## The outward shift of the neighbours and maximum gap near the Fermi level of point defects in crystals that contain antimony from calculation

We calculated the outward shift of the neighbours and maximum gap near the Fermi level of 11 point defects in crystals that contain antimony with PBE+D3(BJ), using CP2K, and collected the results in the table below.

| crystal | crystal structure | defect | mean outward shift of neighbours (Å) | max. gap near the Fermi level (eV) |
|---|---|---|---|---|
| Sb2S3 | R-3m | Sb vacancy, −0.5% biaxial strain in the (0001) plane, cell of 34 atoms | 0.032 | 0.473 |
| AlInSbP | Pmm2 | P-on-Al antisite, cell of 32 atoms | 0.003 | 0.277 |
| Ga5SbAs4 | Cm | As-on-Ga antisite (site 5 of 5), cell of 30 atoms | 0.104 | 0.425 |
| Sb2Te2Se | R3m | Sb-on-Te antisite (3-fold site), cell of 35 atoms | -0.119 | 0.258 |
| LiSbTe2 | R-3m | Li-on-Sb antisite, −1% biaxial strain in the (0001) plane, cell of 28 atoms | -0.102 | 0.949 |
| Sb2SeSI2 | P2_1/m | Se vacancy, cell of 23 atoms | -0.202 | 1.209 |
| Sb4Te3Se3 | P2/m | Te vacancy (3-fold site), cell of 29 atoms | -0.150 | 0.263 |
| GeSb2Te2S2 | – | Te-on-S antisite (3-fold site), sheet, cell of 28 atoms | 0.116 | 0.277 |
| Sb4Se3S3 | Pm | Se vacancy (site 5 of 6), cell of 39 atoms | -0.247 | 0.447 |
| Sb8Se5S7 | Pm | Se vacancy (site 3 of 5), cell of 39 atoms | -0.201 | 0.797 |
| SbSI | Pnma | I-on-S antisite, cell of 24 atoms | 0.235 | 1.287 |

No clear relation between the maximum gap near the Fermi level and the outward shift of the neighbours was found in this table. Among these crystals, the maximum gap near the Fermi level was largest for the I-on-S antisite in SbSI, with 1.287 eV, and smallest for the Sb-on-Te antisite in Sb2Te2Se, with 0.258 eV.